### Calculated change in volume per atom, distance to the site's neighbours and density of states near the Fermi level across boron-doped crystals

For 14 boron-doped crystals, the table gives the change in volume per atom, distance to the site's neighbours and density of states near the Fermi level that VASP 6.6.1 yields at the LDA level.

```
crystal     crystal structure                                                              defect  change in volume (%)  mean distance to neighbours (Å)  DOS within 0.4 eV of the Fermi level (states/eV per atom)
Hf4C3N                  Pm-3m                                           B-doped, cell of 32 atoms                 0.627                            2.307                                                        0.2
Ag2F                CdI2 type                                           B-doped, cell of 27 atoms                 0.242                            2.288                                                        0.2
Hf3CN2                  P-3m1                                           B-doped, cell of 24 atoms                 0.964                            2.271                                                        0.3
HfTaC2                 P4/mmm                                           B-doped, cell of 32 atoms                 0.576                            2.264                                                        0.2
TaNb2CN2                   C2  B-doped, +2.4% biaxial strain in the (100) plane, cell of 24 atoms                 0.311                            2.259                                                        0.5
HfNbCN                    R3m                                           B-doped, cell of 28 atoms                 1.017                            2.254                                                        0.3
WMoC2                   P-3m1                                           B-doped, cell of 36 atoms                 0.529                            2.221                                                        0.3
ZrTiN2                   R-3m                                           B-doped, cell of 32 atoms                 1.130                            2.213                                                        0.3
TiNb3Al2C2               P3m1                                           B-doped, cell of 32 atoms                 0.572                            2.185                                                        0.4
HfWN                     P31m                                           B-doped, cell of 27 atoms                 1.143                            2.180                                                        0.3
TaNbCN                    R3m                                           B-doped, cell of 28 atoms                 0.492                            2.179                                                        0.3
Ti2Nb2CN3              I4/mmm                                           B-doped, cell of 32 atoms                 0.875                            2.168                                                        0.4
VC                  rock salt                                           B-doped, cell of 32 atoms                 0.547                            2.097                                                        0.5
SiC                    I4/mmm    B-doped, +2% biaxial strain in the (001) plane, cell of 32 atoms                 0.784                            2.066                                                        0.2
```

B-doped HfWN shows the largest change in volume per atom in the table (1.143 %), while B-doped Ag2F shows the smallest (0.242 %). The distance to the site's neighbours does not follow the change in volume per atom in any clear way here. The mean change in volume per atom reaches 0.460 % among the 3 crystals that contain tantalum and 0.766 % among the rest.